### Summary: volume per atom, shortest interatomic distance and band gap of crystals that contain sulfur

For 11 crystals that contain sulfur I computed the volume per atom, shortest interatomic distance and band gap with PBEsol in the unnamed plane-wave code. The table gives the results.

| crystal | structure | volume per atom (Å³) | shortest distance (Å) | band gap (eV) |
|---|---|---|---|---|
| TiS | CsCl type | 13.64 | 2.61 | 0.0 |
| GeS2 | 2H-MoS2 type | 17.16 | 2.48 | 0.0 |
| GaMo4S8 | F-43m | 17.36 | 2.28 | 0.0 |
| RuS2 | CdCl2 type | 15.92 | 2.35 | 0.0 |
| FeS2 | Pa-3 | 12.57 | 2.18 | 0.2 |
| MoS2 | 3R-MoS2 type | 16.21 | 2.38 | 0.5 |
| GeS | GeS type | 18.49 | 2.44 | 0.6 |
| WS2 | 2H-MoS2 type | 16.49 | 2.39 | 0.7 |
| SnS2 | Fd-3m | 23.15 | 2.57 | 1.1 |
| KS | P-62m | 29.51 | 2.12 | 1.4 |
| Al2CdS4 | I-4 | 22.11 | 2.26 | 2.8 |

As a tendency, I see a larger volume per atom in the crystals whose band gap is larger. An exception to this tendency: MoS2 has a band gap of 0.5 eV, above the 0.0 eV of GaMo4S8, but its volume per atom (16.21 Å³) is smaller than that of GaMo4S8 (17.36 Å³).